# Values of defect formation energy and maximum shift of a host atom for point defects in crystals that contain titanium

The following 9 point defects in crystals that contain titanium are shown with defect formation energy and maximum shift of a host atom. The calculations used r2SCAN+rVV10 and were run in the unnamed code.

| crystal | crystal structure | defect | defect formation energy (eV) | max. shift of a host atom (Å) |
|---|---|---|---|---|
| Zr2TiSnN4Cl4 | Fmm2 | Ti-on-Zr antisite, cell of 36 atoms | 0.73 | 0.190 |
| TiAl2NiCu4 | Pmmm | Ni-on-Ti antisite, cell of 32 atoms | 0.20 | 0.177 |
| TiTaNb2C4 | P2/m | Ta-on-Nb antisite (site 2 of 2), cell of 32 atoms | -0.14 | 0.017 |
| TiCo6Mo | P-6m2 | Co vacancy (site 1 of 2), cell of 23 atoms | 2.05 | 0.103 |
| Ba2HfTiO6 | Fm-3m | Ti interstitial, cell of 41 atoms | 5.11 | 0.440 |
| TiNbCN | P-6m2 | N vacancy (next to 1 Nb and 4 Ti), cell of 35 atoms | 3.64 | 0.086 |
| Zr2HfTiO8 | C222 | O vacancy (next to 1 Ti and 2 Zr), cell of 35 atoms | 6.31 | 0.098 |
| TiCrC2 | R-3m | Cr vacancy, cell of 27 atoms | 4.64 | 0.081 |
| Ti3Co3SiGe2 | P-6 | Co-on-Ge antisite (next to 3 Co and 6 Ti), cell of 27 atoms | 2.16 | 0.155 |

The maximum shift of a host atom is largest for the Ti interstitial in Ba2HfTiO6 (0.440 Å) and smallest for the Ta-on-Nb antisite in TiTaNb2C4 (0.017 Å). The maximum shift of a host atom and the defect formation energy show no clear relation here. The table can be split by whether the crystals contain carbon. The 3 that do have a mean maximum shift of a host atom of 0.061 Å. The others have a mean of 0.194 Å. The defects carry no charge. Atoms are exchanged with the pure elements in the energies given.